## Data for crystals of space group P3m1 that contain arsenic: density and lattice parameter a

In the table below, 14 crystals of space group P3m1 that contain arsenic are listed together with their density and lattice parameter a, which were calculated with PBEsol using ABINIT 10.8.3. The mean atomic mass is determined by the formula alone and does not come from the calculations.

```
crystal     density (g/cm³)  mean atomic mass (u)   a (Å)
In6SbAs4P              5.49                  95.1  4.3200
Ga3Sb2As               5.48                  87.9  4.2233
AlBBiAs                6.14                  80.4  3.9085
BaZn2AsP               5.53                  74.8  4.1752
Al2InAs3               4.44                  65.6  4.1098
AlIn2AsP2              4.44                  65.6  4.1028
SrZn2AsP               5.18                  64.9  4.1120
GaAlAs2                4.49                  61.6  3.9970
AlB2Sb2As              5.19                  61.2  3.7867
Al2InAs2P              4.09                  58.3  4.0550
AlGa5As2P4             4.23                  54.1  3.8951
Al2GaAs2P              3.83                  50.8  3.9609
Al3As2P                3.29                  43.6  3.9633
Al2GaAsP2              3.41                  43.4  3.9113
```

In this set, the lattice parameter a is largest for In6SbAs4P and smallest for AlB2Sb2As, with values of 4.3200 Å and 3.7867 Å. For most entries, a larger lattice parameter a is accompanied by a higher mean atomic mass. This does not hold for Al2InAs2P and AlBBiAs. The lattice parameter a of Al2InAs2P is larger (4.0550 Å against 3.9085 Å), but its mean atomic mass is lower (58.3 u against 80.4 u). The mean lattice parameter a is 3.9690 Å among the 10 crystals that contain aluminium and 4.2076 Å among those that do not. A similar lattice parameter a does not imply a similar mean atomic mass: AlBBiAs and Al2GaAsP2, at 3.9085 Å and 3.9113 Å, have a mean atomic mass of 80.4 u and 43.4 u respectively.